For 13 films with (010) faces, the table shows mean nearest-neighbour distance and surface energy. These are results of SevenNet-0 calculations run in SevenNet 0.13.0.

```json
[
  {"crystal": "AlBN2(010)", "crystal structure": "Cm", "film": "8.2 Å", "mean nearest-neighbour distance (Å)": 1.5693, "surface energy (J/m²)": 1.29},
  {"crystal": "Fe2CoNi(010)", "crystal structure": "Cm", "film": "3.8 Å", "mean nearest-neighbour distance (Å)": 2.3015, "surface energy (J/m²)": 2.45},
  {"crystal": "Si2N2O(010)", "crystal structure": "Cmc2_1", "film": "11.0 Å", "mean nearest-neighbour distance (Å)": 1.6607, "surface energy (J/m²)": 2.12},
  {"crystal": "PtRu5(010)", "crystal structure": "Pmmn", "film": "12.9 Å", "mean nearest-neighbour distance (Å)": 2.4804, "surface energy (J/m²)": 2.83},
  {"crystal": "TaW(010)", "crystal structure": "Cmmm", "film": "9.3 Å", "mean nearest-neighbour distance (Å)": 2.7144, "surface energy (J/m²)": 2.67},
  {"crystal": "Zn3HgS4(010)", "crystal structure": "Cm", "film": "7.7 Å", "mean nearest-neighbour distance (Å)": 2.3322, "surface energy (J/m²)": 0.29},
  {"crystal": "Cd5Te4Se(010)", "crystal structure": "R3m", "film": "4.6 Å", "mean nearest-neighbour distance (Å)": 2.7282, "surface energy (J/m²)": 0.13},
  {"crystal": "TiTaO4(010)", "crystal structure": "Cmmm", "film": "6.8 Å", "mean nearest-neighbour distance (Å)": 1.9418, "surface energy (J/m²)": 0.51},
  {"crystal": "NbFeO4(010)", "crystal structure": "Cmmm", "film": "13.4 Å", "mean nearest-neighbour distance (Å)": 1.9835, "surface energy (J/m²)": 0.32},
  {"crystal": "Te(010)", "crystal structure": "Pm-3m", "film": "6.8 Å", "mean nearest-neighbour distance (Å)": 3.0706, "surface energy (J/m²)": 0.07},
  {"crystal": "Hf3C2N(010)", "crystal structure": "Immm", "film": "4.6 Å", "mean nearest-neighbour distance (Å)": 2.1826, "surface energy (J/m²)": 1.49},
  {"crystal": "TiCrO4(010)", "crystal structure": "Cmmm", "film": "9.7 Å", "mean nearest-neighbour distance (Å)": 1.8922, "surface energy (J/m²)": 0.30},
  {"crystal": "NiPtSi2(010)", "crystal structure": "Pmc2_1", "film": "11.5 Å", "mean nearest-neighbour distance (Å)": 2.3372, "surface energy (J/m²)": 1.61}
]
```

Knowing the mean nearest-neighbour distance of a crystal in this table says little about its surface energy. The surface energy ranges from 0.07 J/m² for Te(010) to 2.83 J/m² for PtRu5(010).